Table of densities of states near the Fermi level for crystals of space group P3m1

I used the unnamed code with r2SCAN+rVV10+SOC to calculate the densities of states near the Fermi level of 6 crystals of space group P3m1. The table collects the results. For the structures I relied on a prior relaxation with rVV10. The mean atomic mass is listed for reference and follows from the formula alone.

```
crystal  DOS within 0.2 eV of the Fermi level (states/eV per atom)  mean atomic mass (u)
Si4GeC3                                                      0.189                 27.63
WSnS4                                                        0.240                 71.80
GeSn4C3                                                      0.227                 72.94
WSnSe4                                                       0.285                103.07
GePb4C3                                                      0.277                117.18
WSnTe4                                                       0.608                135.49
```

As a rule, the density of states near the Fermi level and the mean atomic mass rise together in this table, though not in every case. I note WSnS4 and GeSn4C3 as one departure from the rule. The density of states near the Fermi level of WSnS4 (0.240 states/eV per atom) is higher than that of GeSn4C3 (0.227 states/eV per atom), and still its mean atomic mass, 71.80 u, is lower than 72.94 u.